## Crystals of space group I-4m2 and their calculated mean nearest-neighbour distance and elastic constant C44

The table below lists the mean nearest-neighbour distance and elastic constant C44 of 19 crystals of space group I-4m2. All values were calculated with PET-OMat-S in UPET.

| crystal | mean nearest-neighbour distance (Å) | C44 (GPa) |
|---|---|---|
| Si6PbC7 | 1.9278 | 176 |
| Al2GaP3 | 2.3833 | 61 |
| LaCoPtSi2 | 2.5741 | 91 |
| Al2In3P5 | 2.4829 | 48 |
| CeFeCoGe2 | 2.5075 | 77 |
| AlGa2In2As5 | 2.5370 | 41 |
| FeCo2Ni | 2.4952 | 127 |
| CsFeNiAs2 | 2.5984 | 23 |
| RbFeNiAs2 | 2.5689 | 24 |
| TiNiRuSi2 | 2.4175 | 54 |
| Si6GeC7 | 1.9025 | 221 |
| SiGe9 | 2.4771 | 55 |
| Zn2HgTe2Se | 2.6411 | 27 |
| Mg3SeS2 | 2.4944 | 25 |
| Si6SnC7 | 1.9212 | 193 |
| SrEuGe4 | 2.7562 | 10 |
| NiCu2Ag | 2.6312 | 68 |
| HfFePdSi2 | 2.4475 | 77 |
| In3SbP2 | 2.6481 | 31 |

The elastic constant C44 spans from 10 GPa for SrEuGe4 to 221 GPa for Si6GeC7. In most pairs of crystals, the one with the larger mean nearest-neighbour distance has the lower elastic constant C44. NiCu2Ag and Mg3SeS2 go against this tendency: NiCu2Ag has the larger mean nearest-neighbour distance (2.6312 Å against 2.4944 Å), yet its elastic constant C44 is higher, 68 GPa against 25 GPa. Splitting the table into the 3 crystals that contain carbon and the rest gives mean elastic constant C44 values of 197 GPa and 52 GPa. For Si6GeC7 221 GPa, Si6SnC7 193 GPa, Si6PbC7 176 GPa, each step down the group brings a decrease in elastic constant C44.